## Calculated lattice parameter a, maximum zone-centre phonon frequency without LO shift and elastic constant C12 of crystals of space group R3

The table below lists the lattice parameter a, maximum zone-centre phonon frequency without LO shift and elastic constant C12 of 8 crystals of space group R3, calculated with SevenNet-l3i5+D3(BJ) in SevenNet.

\begin{tabular}{lrrr}
\hline
crystal & a (Å) & max. phonon at Γ, no LO shift (cm⁻¹) & C12 (GPa) \\
\hline
LaScFeBiO6 & 5.6898 & 603.5 & 66.96 \\
Mg2HfTiO6 & 5.1865 & 679.5 & 139.07 \\
Sc3InO6 & 5.3948 & 620.1 & 150.24 \\
AlGaIn2S6 & 6.3586 & 354.3 & 83.28 \\
MgCdGe2O6 & 5.0883 & 677.9 & 139.78 \\
La5ScO9 & 6.6610 & 592.5 & 99.79 \\
ScGaIn2O6 & 5.3663 & 614.8 & 149.92 \\
LuAlGa2S6 & 6.2552 & 376.2 & 79.56 \\
\hline
\end{tabular}

Among these crystals, the highest maximum zone-centre phonon frequency without LO shift belongs to Mg2HfTiO6, at 679.5 cm⁻¹, and the lowest to AlGaIn2S6, at 354.3 cm⁻¹. In general, a higher maximum zone-centre phonon frequency without LO shift goes with a smaller lattice parameter a in this table, though not in every case. One case against the tendency: Mg2HfTiO6, with a higher maximum zone-centre phonon frequency without LO shift than MgCdGe2O6 (679.5 cm⁻¹ against 677.9 cm⁻¹), has a lattice parameter a of 5.1865 Å, which is larger than the 5.0883 Å of MgCdGe2O6. Averaged over the 3 crystals that contain gallium, the maximum zone-centre phonon frequency without LO shift is 448.4 cm⁻¹, compared with 634.7 cm⁻¹ for the rest.